# Properties of point defects in crystals that contain tungsten: substitution energy and distance to the site's neighbours

The table below gives the substitution energy and distance to the site's neighbours of 20 point defects in crystals that contain tungsten, all calculated with PET-OMAD-S in UPET.

```json
[
  {"crystal": "WN", "crystal structure": "P6_3mc", "defect": "Bi-doped, cell of 32 atoms", "substitution energy (eV)": 5.7, "mean distance to neighbours (Å)": 2.39},
  {"crystal": "Nb2WSi3C6", "crystal structure": "P3m1", "defect": "Sn-doped, cell of 48 atoms", "substitution energy (eV)": 5.4, "mean distance to neighbours (Å)": 2.38},
  {"crystal": "WMoN2", "crystal structure": "Pmm2", "defect": "Sb-doped, cell of 32 atoms", "substitution energy (eV)": 3.2, "mean distance to neighbours (Å)": 2.37},
  {"crystal": "TiW3C2N2", "crystal structure": "P3m1", "defect": "P-doped, cell of 32 atoms", "substitution energy (eV)": 1.8, "mean distance to neighbours (Å)": 2.30},
  {"crystal": "WS2", "crystal structure": "–", "defect": "As-doped, sheet, cell of 36 atoms", "substitution energy (eV)": 1.5, "mean distance to neighbours (Å)": 2.56},
  {"crystal": "W2MoSi6", "crystal structure": "Fmmm", "defect": "Ge-doped, cell of 27 atoms", "substitution energy (eV)": 0.7, "mean distance to neighbours (Å)": 2.64},
  {"crystal": "WP2", "crystal structure": "C2/m", "defect": "As-doped, cell of 36 atoms", "substitution energy (eV)": 0.6, "mean distance to neighbours (Å)": 2.67},
  {"crystal": "W3Si5Ge", "crystal structure": "Fmm2", "defect": "Ga-doped, cell of 27 atoms", "substitution energy (eV)": 0.6, "mean distance to neighbours (Å)": 2.65},
  {"crystal": "Ti2WSi6", "crystal structure": "C222", "defect": "Zr-doped, cell of 36 atoms", "substitution energy (eV)": 0.4, "mean distance to neighbours (Å)": 2.71},
  {"crystal": "TaWSi2Ge2", "crystal structure": "Amm2", "defect": "Ga-doped, cell of 36 atoms", "substitution energy (eV)": 0.1, "mean distance to neighbours (Å)": 2.70},
  {"crystal": "ZrW2", "crystal structure": "cubic Laves", "defect": "V-doped, cell of 24 atoms", "substitution energy (eV)": 0.1, "mean distance to neighbours (Å)": 2.65},
  {"crystal": "WO3", "crystal structure": "P4/nmm", "defect": "Nb-doped, −1% biaxial strain in the (001) plane, cell of 32 atoms", "substitution energy (eV)": -0.1, "mean distance to neighbours (Å)": 1.91},
  {"crystal": "NbW2", "crystal structure": "cubic Laves", "defect": "Sc-doped, cell of 24 atoms", "substitution energy (eV)": -0.1, "mean distance to neighbours (Å)": 3.13},
  {"crystal": "NbWCN", "crystal structure": "P3m1", "defect": "Mo-doped, cell of 36 atoms", "substitution energy (eV)": -0.2, "mean distance to neighbours (Å)": 2.16},
  {"crystal": "WTeO6", "crystal structure": "R-3", "defect": "Nb-doped, +1% biaxial strain in the (0001) plane, cell of 32 atoms", "substitution energy (eV)": -0.3, "mean distance to neighbours (Å)": 1.96},
  {"crystal": "WGe2", "crystal structure": "I4/mmm", "defect": "Al-doped, cell of 27 atoms", "substitution energy (eV)": -0.4, "mean distance to neighbours (Å)": 2.71},
  {"crystal": "TiWCS", "crystal structure": "P-6m2", "defect": "Mo-doped, cell of 32 atoms", "substitution energy (eV)": -0.6, "mean distance to neighbours (Å)": 2.13},
  {"crystal": "W4Si5Ge3", "crystal structure": "Cm", "defect": "Mo-doped, cell of 36 atoms", "substitution energy (eV)": -0.6, "mean distance to neighbours (Å)": 2.66},
  {"crystal": "AgW4", "crystal structure": "I4/mmm", "defect": "Au-doped, cell of 25 atoms", "substitution energy (eV)": -0.9, "mean distance to neighbours (Å)": 2.96},
  {"crystal": "W3MoO12", "crystal structure": "Pmm2", "defect": "Ta-doped, cell of 32 atoms", "substitution energy (eV)": -0.9, "mean distance to neighbours (Å)": 1.93}
]
```

The values give no sign of a systematic link between the distance to the site's neighbours and the substitution energy. Averaged over the 4 crystals that contain nitrogen, the substitution energy is 2.6 eV. The remaining crystals average 0.3 eV.